### Calculated Poisson's ratio, longitudinal speed of sound and Young's modulus across crystals of three elements

For 9 crystals of three elements, the table gives the Poisson's ratio, longitudinal speed of sound and Young's modulus that SevenNet yields at the SevenNet-0 level.

| crystal | Poisson's ratio | longitudinal speed of sound (km/s) | Young's modulus (GPa) |
|---|---|---|---|
| Li2SnTe3 (Cm) | 0.36 | 2.449 | 15.9 |
| MoSnS4 (Imma) | 0.31 | 3.280 | 32.9 |
| Ga4P3F3 (Cm) | 0.33 | 4.193 | 46.7 |
| Ni3PtGe4 (Pmc2_1) | 0.39 | 4.271 | 85.9 |
| Co2RhIr (R-3m) | 0.38 | 4.957 | 177.4 |
| CoSiGe (P4/nmm) | 0.42 | 5.032 | 59.7 |
| PtRhMo2 (Pmm2) | 0.40 | 5.043 | 159.0 |
| Co3IrSi4 (R3) | 0.35 | 5.908 | 189.2 |
| HfTiN2 (P-6m2) | 0.31 | 6.673 | 315.1 |

The Young's modulus reaches its maximum for HfTiN2 (315.1 GPa) and its minimum for Li2SnTe3 (15.9 GPa). Where the longitudinal speed of sound is higher, the Young's modulus is usually higher too. One exception involves CoSiGe and Ni3PtGe4. The longitudinal speed of sound of CoSiGe is higher (5.032 km/s against 4.271 km/s), but its Young's modulus is lower (59.7 GPa against 85.9 GPa).